Calculated change in volume per atom and distance to the site's neighbours of phosphorus-doped crystals

This table gives the change in volume per atom and distance to the site's neighbours of 7 phosphorus-doped crystals. The values come from MACE-MPA-0+D3(BJ) calculations run in MACE.

| crystal | crystal structure | defect | change in volume (%) | mean distance to neighbours (Å) |
|---|---|---|---|---|
| ZnS | zinc blende | P-doped, cell of 32 atoms | -0.001 | 2.2629 |
| CuSbS2 | Pnma | P-doped, cell of 32 atoms | -0.009 | 2.3315 |
| MoTeS | P6_3mc | P-doped, cell of 24 atoms | -0.247 | 2.4049 |
| Mo4Se5S3 | P3m1 | P-doped, cell of 36 atoms | -0.491 | 2.3987 |
| In2CdSe4 | P-42m | P-doped, cell of 28 atoms | -1.211 | 2.5016 |
| TiSn2SeS5 | P3m1 | P-doped, cell of 36 atoms | -2.125 | 2.5292 |
| TiSn2Se6 | P-3m1 | P-doped, cell of 36 atoms | -2.287 | 2.5636 |

The largest value of the change in volume per atom is -0.001 %, for P-doped ZnS. The smallest is -2.287 %, for P-doped TiSn2Se6. As a rule, a larger distance to the site's neighbours comes with a smaller change in volume per atom. The trend is clear but not strict. P-doped MoTeS and P-doped Mo4Se5S3 form an exception. The distance to the site's neighbours of P-doped MoTeS is 2.4049 Å, against 2.3987 Å for P-doped Mo4Se5S3. The change in volume per atom of P-doped MoTeS is -0.247 %, which is larger than the -0.491 % of P-doped Mo4Se5S3. A mean change in volume per atom of -1.528 % holds for the 4 crystals that contain selenium. The remaining crystals give a mean of -0.086 %.